6 crystals of space group R3m that contain selenium were calculated with PBE in Quantum ESPRESSO. The table gives their minimum direct gaps. All geometries come from a prior relaxation with PBE+D3(BJ). The mean atomic mass is derived from the composition alone, not from the calculations.

\begin{tabular}{lrr}
\hline
crystal & mean atomic mass (u) & minimum direct gap (eV) \\
\hline
BiSbTeSe2 & 123.3 & 0.342 \\
SbAsTe2Se & 106.2 & 0.268 \\
ScSbTe2Se & 100.2 & 0.779 \\
InSe & 96.9 & 0.273 \\
MoSe2 & 84.6 & 1.543 \\
Al2SeS & 41.2 & 2.381 \\
\hline
\end{tabular}

Of all entries, Al2SeS reaches the largest minimum direct gap (2.381 eV), while SbAsTe2Se has the smallest (0.268 eV). Crystals with a larger minimum direct gap mostly have a lower mean atomic mass. Counterexample: BiSbTeSe2, minimum direct gap 0.342 eV, mean atomic mass 123.3 u, against SbAsTe2Se, minimum direct gap 0.268 eV, mean atomic mass 106.2 u. The minimum direct gap is larger for BiSbTeSe2, the mean atomic mass higher.